Computed elastic constant C12 and formation energy of crystals of three elements

Here are 11 crystals of three elements. For each one we give the elastic constant C12 and formation energy, calculated with PBEsol in VASP.

| crystal | structure | C12 (GPa) | formation energy (eV/atom) |
|---|---|---|---|
| Ta2Cd2O7 | Fd-3m | 113.7 | -2.31 |
| CaMgS2 | R-3m | 40.6 | -1.83 |
| Cs4ZnCl6 | Im-3m | 8.4 | -1.75 |
| TaV2N3 | R32 | 217.4 | -1.36 |
| ZrHfC2 | P4/mmm | 151.9 | -0.98 |
| TiSiS4 | I4_1/amd | 37.8 | -0.85 |
| LiMgAs | half-Heusler | 25.2 | -0.74 |
| Al2InN3 | I4/mmm | 56.5 | -0.67 |
| Zr2NiPd | P4/mmm | 145.9 | -0.48 |
| ZrZn2In | P4/mmm | 71.6 | -0.33 |
| SrCuN | P6_3/mmc | 77.3 | -0.17 |

Sort the crystals by the formation energy, and the elastic constant C12 shows no clear pattern. The elastic constant C12 spans a range from 8.4 GPa for Cs4ZnCl6 to 217.4 GPa for TaV2N3.